Listed here are 9 crystals of space group Fddd together with their longitudinal speed of sound and lattice parameter b. The values were computed with MACE-MPA-0 in MACE 0.3.16.

```json
[
  {"crystal": "K2Pd3Te4", "longitudinal speed of sound (km/s)": 2.1, "b (Å)": 11.55},
  {"crystal": "NbGe2", "longitudinal speed of sound (km/s)": 6.4, "b (Å)": 8.68},
  {"crystal": "In2Ru", "longitudinal speed of sound (km/s)": 4.1, "b (Å)": 8.88},
  {"crystal": "Rb2Pd3Te4", "longitudinal speed of sound (km/s)": 2.1, "b (Å)": 11.90},
  {"crystal": "Ga2Ru", "longitudinal speed of sound (km/s)": 5.4, "b (Å)": 8.28},
  {"crystal": "HfSi2", "longitudinal speed of sound (km/s)": 5.7, "b (Å)": 8.57},
  {"crystal": "LiAuTe", "longitudinal speed of sound (km/s)": 2.3, "b (Å)": 10.72},
  {"crystal": "SrMn2O4", "longitudinal speed of sound (km/s)": 5.3, "b (Å)": 9.38},
  {"crystal": "Al2Ru", "longitudinal speed of sound (km/s)": 7.2, "b (Å)": 8.01}
]
```

In general, the lattice parameter b is smaller where the longitudinal speed of sound is higher. An exception is found in NbGe2 and Ga2Ru: the longitudinal speed of sound of NbGe2 is higher (6.4 km/s against 5.4 km/s), but its lattice parameter b of 8.68 Å is larger than the 8.28 Å of Ga2Ru.